# Calculated minimum direct gap and ionisation energy for films that contain zinc

For 7 films that contain zinc, the minimum direct gap and ionisation energy were calculated with r2SCAN+rVV10 in VASP and are given in the table. The calculations were based on structures previously relaxed with PBE.

| crystal | crystal structure | film | minimum direct gap (eV) | ionisation energy (eV) |
|---|---|---|---|---|
| MgZnO2(11-20) | P3m1 | 9.9 Å | 2.474 | 6.01 |
| Zn4TeSe2S(11-20) | P3m1 | 10.2 Å | 2.008 | 5.65 |
| ZnAlInS4(11-20) | R3m | 9.9 Å | 1.694 | 6.01 |
| ZnSnAs2(11-20) | P3m1 | 8.4 Å | 0.709 | 5.19 |
| CaZn2As2(10-11) | P-3m1 | 9.7 Å | 1.059 | 4.94 |
| Zn4SeS3(010) | Cm | 7.8 Å | 2.727 | 6.29 |
| MgZnTe2(11-20) | P3m1 | 6.7 Å | 2.694 | 5.89 |

Crystals with a higher ionisation energy tend to have a larger minimum direct gap as well. An exception is ZnAlInS4(11-20): its ionisation energy is higher than that of MgZnTe2(11-20) (6.01 eV against 5.89 eV), yet its minimum direct gap is smaller (1.694 eV against 2.694 eV). A minimum direct gap of 2.727 eV is calculated for Zn4SeS3(010), the largest value in the table. The smallest, 0.709 eV, belongs to ZnSnAs2(11-20).